### Table of mean nearest-neighbour distance, minimum direct gap and surface energy across films that contain magnesium

For 8 films that contain magnesium we calculated the mean nearest-neighbour distance, minimum direct gap and surface energy with PBE, using VASP. The results are collected in the table below.

```
crystal            crystal structure    film  mean nearest-neighbour distance (Å)  minimum direct gap (eV)  surface energy (J/m²)
MgSiAs2(010)                  Pna2_1   8.4 Å                                2.401                     1.40                   0.50
MgZn3Te2S2(11-20)               P3m1  10.4 Å                                2.450                     1.71                   0.23
MgSnN2(11-20)                   P3m1   5.2 Å                                2.021                     0.28                   1.33
Na2MgPb(10-10)              P6_3/mmc   4.5 Å                                2.955                     0.16                   0.41
Mg3P2(111)                     Pn-3m  13.9 Å                                2.559                     1.31                   0.38
Mg2TeS(010)                       Cm  10.8 Å                                2.516                     2.30                   0.32
MgTe(10-10)                   P6_422  10.3 Å                                2.766                     1.94                   0.33
MgTiO3(100)                     C2/m  12.7 Å                                1.872                     3.55                   0.25
```

- Of the crystals listed, MgTiO3(100) has the largest minimum direct gap (3.55 eV) and Na2MgPb(10-10) has the smallest minimum direct gap (0.16 eV).
- Sorting by surface energy and by minimum direct gap gives broadly opposite orders, since crystals with a higher surface energy tend to have a smaller minimum direct gap.
- A counterexample: Mg2TeS(010) (surface energy 0.32 J/m², minimum direct gap 2.30 eV) and MgZn3Te2S2(11-20) (surface energy 0.23 J/m², minimum direct gap 1.71 eV). The surface energy of Mg2TeS(010) is higher, yet its minimum direct gap is larger.